**Computed maximum atomic spin moment and gap between filled and empty levels for point defects in crystals that contain aluminium**

Calculated values of maximum atomic spin moment and gap between filled and empty levels are given below for 8 point defects in crystals that contain aluminium. All calculations were performed with PBEsol+D3(BJ) in GPAW 26.7.0. All structures had previously been relaxed using PBEsol.

```
crystal	crystal structure	defect	max. spin moment of an atom (μB)	gap between filled and empty levels (eV)
AlCl3	–	16.7% Se, sheet	0.4	0.55
LiAlO2	R-3m	Ge-doped, +1% biaxial strain in the (0001) plane, cell of 52 atoms	0.3	0.28
AlGaIn2N4	Pc	In vacancy (site 2 of 2), cell of 31 atoms	0.2	0.56
Al2In2PN3	Pm	In vacancy (next to 2 N and 2 P), −2.4% biaxial strain in the (001) plane, cell of 31 atoms	0.2	0.02
AlP	Imm2	P vacancy, −1% biaxial strain in the (110) plane, cell of 31 atoms	0.1	0.00
Al2Ga3Sb5	R3m	Ga vacancy (site 2 of 3), cell of 29 atoms	0.1	0.00
Al2AsP	R3m	As vacancy, +4.5% biaxial strain in the (0001) plane, cell of 27 atoms	0.1	0.00
AlB3P4	P-4m2	P vacancy (next to 2 B), cell of 31 atoms	0.1	0.00
```

In general, the gap between filled and empty levels is larger where the maximum atomic spin moment is larger. One exception is given by Ge-doped LiAlO2 and the In vacancy in AlGaIn2N4, with values of maximum atomic spin moment of 0.3 μB and 0.2 μB and values of gap between filled and empty levels of 0.28 eV and 0.56 eV. Here the crystal with the larger maximum atomic spin moment, Ge-doped LiAlO2, has the smaller gap between filled and empty levels. The mean gap between filled and empty levels is 0.01 eV for the 4 crystals that contain phosphorus and 0.35 eV for all others.